The table covers 10 crystals of three elements. Each row gives the elastic constant C44, Poisson's ratio, Young's modulus and density of states near the Fermi level as calculated with PBEsol in CP2K 2026.2.

| crystal | C44 (GPa) | Poisson's ratio | Young's modulus (GPa) | DOS within 0.2 eV of the Fermi level (states/eV per atom) |
|---|---|---|---|---|
| LiPd2Sn (Heusler) | 56.3 | 0.43 | 51.80 | 0.42 |
| BaTaO3 (cubic perovskite) | 85.8 | 0.27 | 263.51 | 0.22 |
| LiRu2W (Heusler) | 98.5 | 0.32 | 258.86 | 0.70 |
| HfTaC2 (P4/mmm) | 197.3 | 0.20 | 540.64 | 0.26 |
| SrAlSn (P-6m2) | 25.8 | 0.24 | 62.34 | 0.37 |
| CdNi3C (Pm-3m) | 55.8 | 0.35 | 195.74 | 0.82 |
| LaRh3B (Pm-3m) | 58.6 | 0.32 | 195.35 | 0.75 |
| V2FeMo (Heusler) | 92.4 | 0.30 | 305.20 | 0.56 |
| CaAuSb (half-Heusler) | 34.6 | 0.29 | 83.20 | 0.09 |
| In2Ni3Au (P6/mmm) | 39.3 | 0.34 | 124.98 | 0.82 |

There is a tendency for the density of states near the Fermi level to be higher where the Poisson's ratio is higher. An exception to this is LiPd2Sn compared with LaRh3B. Its Poisson's ratio is higher (0.43 against 0.32), and still its density of states near the Fermi level (0.42 states/eV per atom) is lower than that of LaRh3B (0.75 states/eV per atom). The trend also fails for CaAuSb and HfTaC2. For CaAuSb the Poisson's ratio is 0.29, against 0.20 for HfTaC2, so its Poisson's ratio is higher. Its density of states near the Fermi level, however, is lower: 0.09 states/eV per atom compared with 0.26 states/eV per atom.